**Crystals that contain sulfur: effective hole mass, minimum direct gap and effective electron mass**

Calculated values of effective hole mass, minimum direct gap and effective electron mass for 6 crystals that contain sulfur follow. Method: PBEsol+D3. Program: GPAW. The crystal structures were relaxed beforehand with PBE. Mean atomic masses follow from the formulas, not from the calculations.

```
crystal	hole mass (mₑ)	mean atomic mass (u)	minimum direct gap (eV)	electron mass (mₑ)
Zn2BeTeS2 (Imm2)	0.47	55	1.34	0.18
Zn2CdTeS2 (Imm2)	0.52	72	0.53	0.09
MgZn2TeS2 (Imm2)	0.57	58	1.14	0.16
CaZn2TeS2 (Imm2)	0.84	60	0.74	0.18
NaS (P-62m)	1.04	28	1.59	0.37
KS (P-62m)	1.88	36	1.69	0.51
```

Of these crystals, KS has the largest minimum direct gap, at 1.69 eV, and Zn2CdTeS2 the smallest minimum direct gap, at 0.53 eV. The minimum direct gap mostly falls as the mean atomic mass rises, being smaller in crystals whose mean atomic mass is higher. Against this, KS has a higher mean atomic mass than NaS (36 u against 28 u) but a larger minimum direct gap (1.69 eV against 1.59 eV).